Calculated gap between filled and empty levels, maximum atomic spin moment, change in volume per atom and distance to the site's neighbours of point defects in crystals that contain silicon

For 7 point defects in crystals that contain silicon, the table gives gap between filled and empty levels, maximum atomic spin moment, change in volume per atom and distance to the site's neighbours as calculated with PBE in VASP.

```
crystal     crystal structure                      defect  gap between filled and empty levels (eV)  max. spin moment of an atom (μB)  change in volume (%)  mean distance to neighbours (Å)
Li2Si2O5                 Ccc2   V-doped, cell of 36 atoms                                       0.6                             0.925                 2.055                             1.80
LaScSi2O7                  C2                     14.3% N                                       0.9                             0.533                 2.704                             1.72
SiO2                   P6_322  As-doped, cell of 36 atoms                                       0.0                             0.389                 2.174                             2.27
Si2Ge3SnN8                 Pm                     6.25% C                                       0.5                             0.362                 1.136                             1.95
CaSiSnO5                 C2/c  Al-doped, cell of 32 atoms                                       0.0                             0.230                -2.532                             1.93
Si3Ge3N8                   Pm  Sb-doped, cell of 28 atoms                                       0.0                             0.175                 4.118                             2.04
Si2N2O                 Cmc2_1   F-doped, cell of 30 atoms                                       0.1                             0.151                 2.411                             1.90
```

For Si2Ge3SnN8 with 6.25% C, distance to the site's neighbours 1.95 Å and gap between filled and empty levels 0.5 eV, for Al-doped CaSiSnO5, 1.93 Å and 0.0 eV: close in distance to the site's neighbours, clearly apart in gap between filled and empty levels. Crystals with a larger distance to the site's neighbours mostly have a smaller gap between filled and empty levels. Exceptions exist. For Si2Ge3SnN8 with 6.25% C, the distance to the site's neighbours is 1.95 Å and the gap between filled and empty levels 0.5 eV, for Al-doped CaSiSnO5 they are 1.93 Å and 0.0 eV, so the distance to the site's neighbours of Si2Ge3SnN8 with 6.25% C is larger while its gap between filled and empty levels is larger.